We calculated the density of states near the Fermi level and work function of 9 films that contain platinum with PW91. The calculations were run in VASP, and the results are collected in the table below. All structures were first relaxed with PBEsol. Only then were the listed properties calculated, with a different method.

```
crystal          crystal structure                    film  DOS within 0.2 eV of the Fermi level (states/eV per atom)  work function (eV)
NiPtSi(100)                  I-4m2                   9.7 Å                                                       0.43               5.081
NiPtSiGe(100)               Pmn2_1                   7.0 Å                                                       0.47               4.805
ZnAl2Ga2Pt(010)                R3m                   6.3 Å                                                       0.47               4.481
CoPtSi2(010)                Pmc2_1                   5.9 Å                                                       0.47               4.759
PdPtSiGe(100)               Pmn2_1                   3.6 Å                                                       0.56               4.822
ZnPt3(111)              Cu3Au type                   6.7 Å                                                       0.97               5.220
Fe3Pt(111)              Cu3Au type                  10.6 Å                                                       1.29               4.957
AuPt3(001)                    C2/c                   6.9 Å                                                       1.55               5.761
Ni3PdPt(100)                     –  7 Å, Pt at the surface                                                       1.75               5.332
```

Broadly, the density of states near the Fermi level follows the work function: a larger work function mostly goes with a higher density of states near the Fermi level. NiPtSi(100) and NiPtSiGe(100) show an exception. The work function is larger for NiPtSi(100) (5.081 eV, against 4.805 eV for NiPtSiGe(100)), yet the density of states near the Fermi level of NiPtSi(100) is lower: 0.43 states/eV per atom against 0.47 states/eV per atom. Among these crystals the density of states near the Fermi level is highest for Ni3PdPt(100) and lowest for NiPtSi(100), with values of 1.75 states/eV per atom and 0.43 states/eV per atom. The 4 crystals that contain silicon have a mean density of states near the Fermi level of 0.48 states/eV per atom. For the others the mean is 1.21 states/eV per atom.